Listed: Fermi velocity and formation energy of 12 crystals of space group I4/mmm, computed with PBEsol in SIESTA 5.4.2.

```json
[
  {"crystal": "NiMo2", "mean Fermi velocity (×10⁵ m/s)": 1.983, "formation energy (eV/atom)": 0.23},
  {"crystal": "InNi3", "mean Fermi velocity (×10⁵ m/s)": 2.353, "formation energy (eV/atom)": -0.02},
  {"crystal": "CuPd3", "mean Fermi velocity (×10⁵ m/s)": 2.390, "formation energy (eV/atom)": -0.04},
  {"crystal": "V2Al", "mean Fermi velocity (×10⁵ m/s)": 2.863, "formation energy (eV/atom)": -0.18},
  {"crystal": "Pd2Pt", "mean Fermi velocity (×10⁵ m/s)": 3.022, "formation energy (eV/atom)": -0.01},
  {"crystal": "TaGa3", "mean Fermi velocity (×10⁵ m/s)": 3.688, "formation energy (eV/atom)": -0.21},
  {"crystal": "Fe2Ni", "mean Fermi velocity (×10⁵ m/s)": 3.693, "formation energy (eV/atom)": -0.01},
  {"crystal": "NbPd3", "mean Fermi velocity (×10⁵ m/s)": 4.598, "formation energy (eV/atom)": -0.47},
  {"crystal": "TiAl3", "mean Fermi velocity (×10⁵ m/s)": 4.628, "formation energy (eV/atom)": -0.41},
  {"crystal": "WAs2", "mean Fermi velocity (×10⁵ m/s)": 5.217, "formation energy (eV/atom)": 0.24},
  {"crystal": "CrMo2", "mean Fermi velocity (×10⁵ m/s)": 5.847, "formation energy (eV/atom)": 0.08},
  {"crystal": "YAu2", "mean Fermi velocity (×10⁵ m/s)": 6.489, "formation energy (eV/atom)": -0.89}
]
```

Knowing the Fermi velocity of a crystal here says little about its formation energy. The formation energy ranges from -0.89 eV/atom for YAu2 to 0.24 eV/atom for WAs2.